### Calculated values of density and mean nearest-neighbour distance for a set of crystals of space group P-3m1 that contain carbon

We ran PBEsol calculations in VASP 6.6.1 for 7 crystals of space group P-3m1 that contain carbon, and the table shows the resulting density and mean nearest-neighbour distance. The mean atomic mass is not a calculated result. It follows directly from the formula.

| crystal | mean atomic mass (u) | density (g/cm³) | mean nearest-neighbour distance (Å) |
|---|---|---|---|
| ZrMo3C2N2 | 54 | 8.4 | 2.18 |
| Al2HgC2 | 56 | 7.1 | 2.16 |
| Zr6C5N | 52 | 6.8 | 2.31 |
| SiC2 | 17 | 3.2 | 1.63 |
| ZrTaAlC | 78 | 8.3 | 2.38 |
| HfTaAlC | 100 | 10.9 | 2.37 |
| TiTaAlC | 67 | 8.0 | 2.31 |

- There is a general trend in the table for the mean atomic mass to be higher where the density is higher.
- The trend does not hold for ZrMo3C2N2 and TiTaAlC. ZrMo3C2N2 has a higher density than TiTaAlC (8.4 g/cm³ and 8.0 g/cm³). Its mean atomic mass of 54 u is still lower than the 67 u of TiTaAlC.
- Even with heavier atoms, TiTaAlC is less dense than ZrMo3C2N2, since its volume per atom of 13.89 Å³ is larger than the 10.71 Å³ of ZrMo3C2N2.
- Grouping the rows helps here: the crystals that contain tantalum, 3 in all, have a mean density of 9.1 g/cm³, and the others have a mean of 6.4 g/cm³.